**A table of electron affinity, surface energy, ionisation energy and mean nearest-neighbour distance for films that contain tin**

SIESTA calculations at the WC level supplied the electron affinity, surface energy, ionisation energy and mean nearest-neighbour distance of the 10 films that contain tin collected here.

| crystal | crystal structure | film | electron affinity (eV) | surface energy (J/m²) | ionisation energy (eV) | mean nearest-neighbour distance (Å) |
|---|---|---|---|---|---|---|
| CdSn2Te3(10-10) | P-3m1 | 15.5 Å | 4.197 | 0.4 | 4.5 | 2.984 |
| SnSiO4(010) | Cmmm | 12.9 Å | 6.223 | 1.3 | 7.4 | 1.861 |
| SnO2(001) | rutile | 8.0 Å | 6.102 | 2.0 | 6.4 | 2.036 |
| SnS2(110) | I-42d | 7.8 Å | 4.893 | 0.6 | 6.4 | 2.371 |
| Ge4SnTe4S(11-20) | R3m | 4.2 Å | 3.880 | 0.3 | 4.6 | 2.708 |
| SnS(110) | Pnma | 5.6 Å | 4.161 | 0.5 | 5.0 | 2.556 |
| SnPbTeS(11-20) | R3m | 4.3 Å | 3.389 | 0.3 | 4.7 | 2.752 |
| Cu2SnTe3(010) | Imm2 | 6.4 Å | 4.592 | 0.4 | 4.6 | 2.574 |
| SnPbSeS(11-20) | R3m | 12.6 Å | 3.434 | 0.4 | 4.6 | 2.730 |
| Sn2SbCl(11-20) | R-3m | 9.0 Å | 3.962 | 0.4 | 4.1 | 2.863 |

No other crystal in the table reaches the ionisation energy of SnSiO4(010), 7.4 eV, and none falls below that of Sn2SbCl(11-20), 4.1 eV. Crystals with a higher ionisation energy tend to have a smaller mean nearest-neighbour distance.

One pair that goes against it is SnPbTeS(11-20) and Ge4SnTe4S(11-20). Although SnPbTeS(11-20) has the higher ionisation energy, 4.7 eV compared with 4.6 eV, its mean nearest-neighbour distance of 2.752 Å is larger than the 2.708 Å of Ge4SnTe4S(11-20). Those that contain tellurium, 4 in all, reach a mean ionisation energy of 4.6 eV, while the remaining crystals average 5.7 eV.